### Calculated density of states near the Fermi level and mean nearest-neighbour distance for crystals of space group C2/m that contain carbon

Using VASP with PBEsol, the density of states near the Fermi level and mean nearest-neighbour distance of 13 crystals of space group C2/m that contain carbon were calculated, and they are listed in the following table.

| crystal | DOS within 0.2 eV of the Fermi level (states/eV per atom) | mean nearest-neighbour distance (Å) |
|---|---|---|
| Cr2Mo2C3 | 0.66 | 1.98 |
| TaV2CrC4 | 0.50 | 2.04 |
| TaV2MoC4 | 0.45 | 2.08 |
| Ta2V2CN3 | 0.44 | 2.09 |
| TaNbV2C4 | 0.42 | 2.13 |
| TiTa4VC4 | 0.25 | 2.14 |
| TiMo3C4 | 0.44 | 2.14 |
| TiNb4CN4 | 0.41 | 2.15 |
| ZrTiW2C4 | 0.31 | 2.15 |
| Ta2NbMoC4 | 0.32 | 2.19 |
| ZrHfW2C4 | 0.29 | 2.21 |
| HfTa4C5 | 0.27 | 2.22 |
| Hf2TaNbC4 | 0.29 | 2.24 |

Crystals with a larger mean nearest-neighbour distance mostly have a lower density of states near the Fermi level. Ta2NbMoC4 goes against this tendency: its mean nearest-neighbour distance is larger than that of TiTa4VC4 (2.19 Å against 2.14 Å), yet its density of states near the Fermi level is higher (0.32 states/eV per atom against 0.25 states/eV per atom). The density of states near the Fermi level ranges from 0.25 states/eV per atom for TiTa4VC4 to 0.66 states/eV per atom for Cr2Mo2C3. For the 3 crystals that contain hafnium, the mean density of states near the Fermi level comes to 0.28 states/eV per atom. The remaining crystals have a mean of 0.42 states/eV per atom. Although TaNbV2C4 and TiTa4VC4 are close in mean nearest-neighbour distance (2.13 Å against 2.14 Å), their densities of states near the Fermi level are clearly apart: 0.42 states/eV per atom for TaNbV2C4 and 0.25 states/eV per atom for TiTa4VC4.